I ran PBE calculations in GPAW for 15 crystals that contain titanium, and the table collects the resulting density of states near the Fermi level and Fermi velocity. Before these calculations, the structures had been relaxed with a different method, PBEsol. The mean atomic mass column comes from the chemical formula alone, not from the calculations.

```
crystal            DOS within 0.2 eV of the Fermi level (states/eV per atom)  mean atomic mass (u)  mean Fermi velocity (×10⁵ m/s)
TiMoN2 (R-3m)                                                            0.5                  43.0                             5.4
TiMoN2 (P4/mmm)                                                          0.6                  43.0                             5.4
TiMoN (P3m1)                                                             0.4                  52.6                             4.9
TiSi2 (I4/mmm)                                                           0.8                  34.7                             4.4
TiGa (P4/mmm)                                                            0.7                  58.8                             4.3
TiTaGe2 (P4/mmm)                                                         0.6                  93.5                             4.1
TiNi (CsCl type)                                                         1.4                  53.3                             3.5
TiCrH (Amm2)                                                             0.8                  33.6                             3.5
Ti2AlPt (I4/mmm)                                                         1.2                  79.4                             3.4
Ti2AlAg (I4/mmm)                                                         1.0                  57.6                             3.3
TiTaSi (P3m1)                                                            0.9                  85.6                             3.2
LiTiAg2 (Heusler)                                                        1.0                  67.6                             3.0
TiCrC2 (R-3m)                                                            0.5                  31.0                             2.9
TiCrN2 (P-6m2)                                                           0.5                  32.0                             2.4
TiMoC (P3m1)                                                             0.6                  51.9                             2.1
```

For these crystals, knowing the Fermi velocity does not help much in guessing the density of states near the Fermi level. The mean Fermi velocity is 4.5 ×10⁵ m/s for the 4 crystals that contain nitrogen and 3.4 ×10⁵ m/s for all the others.